Data on static permittivity, mean nearest-neighbour distance and electronic permittivity for crystals that contain tin

Using the unnamed code at the PBEsol level, we calculated the static permittivity, mean nearest-neighbour distance and electronic permittivity of 6 crystals that contain tin. The table summarizes the results. The mean atomic mass is not a calculated result but follows from the chemical formula.

| crystal | structure | static relative permittivity | mean atomic mass (u) | mean nearest-neighbour distance (Å) | electronic relative permittivity |
|---|---|---|---|---|---|
| NbSn2BiO6 | Amm2 | 42 | 64 | 2.03 | 6.1 |
| Zr2GeSnO8 | I-4 | 32 | 42 | 1.93 | 5.1 |
| Ba2SnO4 | I4/mmm | 20 | 65 | 2.22 | 4.4 |
| Ge5SnN8 | Pm | 12 | 42 | 1.85 | 5.5 |
| Hf3SnO8 | Immm | 24 | 65 | 2.08 | 4.7 |
| MoSnO5 | Pmc2_1 | 9 | 42 | 1.84 | 4.0 |

At the extremes of mean nearest-neighbour distance lie Ba2SnO4, with 2.22 Å, and MoSnO5, with 1.84 Å. Crystals with a larger mean nearest-neighbour distance tend to have a higher mean atomic mass as well.